### Calculated band gaps of crystals of three elements

The following table gathers calculated band gaps for 12 crystals of three elements. The calculations were performed in SIESTA at the AM05 level. The crystal structures had previously been relaxed with LDA. The mean atomic mass depends only on the formula and is therefore not a calculated quantity.

| crystal | mean atomic mass (u) | band gap (eV) |
|---|---|---|
| HfSi3O8 (C2/m) | 33 | 3.34 |
| Co4Ni3Cu (Pmmm) | 59 | 0.00 |
| NiPdSi2 (Pmn2_1) | 55 | 0.00 |
| Si3SnO8 (C2/m) | 28 | 3.41 |
| Ga3Sb2As (I-4m2) | 88 | 0.22 |
| Ga2SbAs (R3m) | 84 | 0.00 |
| Al2SbAs (R3m) | 63 | 0.61 |
| MgZnO2 (R3m) | 30 | 1.71 |
| ZnBe5O6 (Cm) | 17 | 4.64 |
| AgGaS2 (I-42d) | 60 | 1.23 |
| CoSb6S2 (P-62m) | 95 | 0.00 |
| Co3RuSi8 (Pm-3m) | 42 | 0.00 |

A higher mean atomic mass tends to go with a smaller band gap in this table. Compare Al2SbAs with Co3RuSi8: the mean atomic mass is higher for Al2SbAs (63 u, against 42 u), whereas the band gap is larger (0.61 eV, against 0.00 eV). Averaged over the 4 crystals that contain oxygen, the band gap is 3.27 eV, compared with 0.26 eV for the others.